The data set covers 8 point defects in crystals that contain titanium. For each of them the maximum gap near the Fermi level, substitution energy, distance to the site's neighbours and change in volume per atom were calculated in VASP 6.6.1 with LDA, and the results are listed in the table.

```
crystal,crystal structure,defect,max. gap near the Fermi level (eV),substitution energy (eV),mean distance to neighbours (Å),change in volume (%)
KLaTi2O6,P4/mmm,"Sr-doped, cell of 40 atoms",2.028,-2.1,2.7557,0.28
Mg2TiGeO6,R3,"Hf-doped, cell of 40 atoms",3.363,-0.9,2.0558,1.41
SrTiO3,cubic perovskite,"Hf-doped, cell of 40 atoms",1.856,-0.6,2.0042,2.15
TiSi3C4,P3m1,"P-doped, cell of 32 atoms",0.975,0.6,2.2466,3.41
TiSiO4,Cmmm,"Ta-doped, cell of 24 atoms",1.103,0.8,1.9636,1.91
ZrTiPb2O6,P4mm,"V-doped, cell of 40 atoms",1.094,2.3,1.9506,-0.53
ZrHfTi2O8,Cmm2,"N-doped, cell of 24 atoms",1.997,5.6,2.0441,0.85
BaTiO3,cubic perovskite,"Ni-doped, cell of 40 atoms",0.569,8.7,1.9264,-1.25
```

The substitution energy ranges from -2.1 eV for Sr-doped KLaTi2O6 up to 8.7 eV for Ni-doped BaTiO3. In general, the substitution energy runs against the distance to the site's neighbours: where the distance to the site's neighbours is larger, the substitution energy is usually lower.

Set against Ta-doped TiSiO4, N-doped ZrHfTi2O8 breaks the pattern: with 2.0441 Å its distance to the site's neighbours is larger than the 1.9636 Å of Ta-doped TiSiO4, but with 5.6 eV its substitution energy is higher than the 0.8 eV of Ta-doped TiSiO4. With distances to the site's neighbours of 2.0558 Å and 2.0441 Å, Hf-doped Mg2TiGeO6 and N-doped ZrHfTi2O8 are almost alike in this respect, yet their substitution energies differ clearly, at -0.9 eV and 5.6 eV. All defects are neutral, and their energies refer to atoms exchanged with the pure elements.